**Elastic constant C33 and longitudinal speed of sound for a set of crystals that contain mercury**

The elastic constant C33 and longitudinal speed of sound given here for 13 crystals that contain mercury came from PET-OMAD-S calculations run in UPET 0.3.1.

```
crystal             C33 (GPa)  longitudinal speed of sound (km/s)
Ba2Hg (I4/mmm)          21.33                                 2.3
Sr2Hg (I4/mmm)          29.30                                 2.6
CdHg2Te3 (I-4m2)        45.01                                 2.7
Hg5Se4S (I-4m2)         59.73                                 2.9
CdHgTeSe (P3m1)         74.32                                 3.0
ZnCd2HgTe4 (P-4m2)      54.77                                 3.1
TiCu2HgTe4 (I-42m)      64.94                                 3.2
HgCdSe2 (P-4m2)         60.68                                 3.2
CdHg2S3 (I-4m2)         68.58                                 3.4
Cu2HgSiTe4 (I-42m)      65.22                                 3.5
CdHgS2 (P3m1)           92.84                                 3.6
ZnHgSiS4 (I-4)          48.01                                 3.9
Zn6CdHgS8 (P3m1)       136.85                                 4.7
```

Zn6CdHgS8 came out with the highest elastic constant C33 (136.85 GPa), while Ba2Hg had the lowest (21.33 GPa). In most pairs of crystals, the one with the higher longitudinal speed of sound also had the higher elastic constant C33. Not every pair followed it. ZnHgSiS4 had a higher longitudinal speed of sound than CdHgTeSe (3.9 km/s against 3.0 km/s), but an elastic constant C33 of 48.01 GPa, which was lower than the 74.32 GPa of CdHgTeSe.